## Young's modulus and band gap of crystals that contain tellurium

GPAW 26.7.0 calculations with PBEsol gave the Young's modulus and band gap of the 16 crystals that contain tellurium set out in the table.

```
crystal            Young's modulus (GPa)  band gap (eV)
Zn3TeSe2 (P-3m1)                    89.3           0.00
Mg6SiTe2C (Fm-3m)                   85.1           0.70
Zn6TeSe3S2 (P3m1)                   76.2           0.32
Zn3SnTe4 (Pm-3m)                    76.1           0.00
Pb4Te3Se (P4/mmm)                   69.9           0.18
ZnSn3Te4 (Pm-3m)                    69.5           0.00
InTe (Pnnm)                         63.1           0.00
ZnHgTeSe (P3m1)                     48.7           0.00
Cd4TeSeS2 (I-42m)                   43.5           0.59
Cd3TeSeS (Cm)                       43.5           0.42
Cd3HgTe4 (P-43m)                    39.0           0.30
MgCd2Te2S (I-4m2)                   37.2           1.09
Mg2TeS (Cm)                         35.0           1.93
Li2GaInTe4 (I-4)                    29.6           1.62
MnTe (I-4m2)                        25.5           1.00
K4TeSe (R-3m)                       19.8           2.02
```

The highest Young's modulus in the table belongs to Zn3TeSe2 (89.3 GPa), and the lowest to K4TeSe (19.8 GPa). Young's modulus and band gap broadly run against each other here: a higher Young's modulus usually comes with a smaller band gap. Compare Mg6SiTe2C and ZnHgTeSe. Although Mg6SiTe2C has the higher Young's modulus (85.1 GPa, with 48.7 GPa for ZnHgTeSe), its band gap is larger, at 0.70 eV against 0.00 eV. Zn6TeSe3S2 and InTe are a further exception: Zn6TeSe3S2 has the higher Young's modulus (76.2 GPa against 63.1 GPa), yet its band gap is larger, at 0.32 eV against 0.00 eV. Of the crystals listed, 5 contain zinc. Their mean Young's modulus is 72.0 GPa, whilst the others come to 44.7 GPa.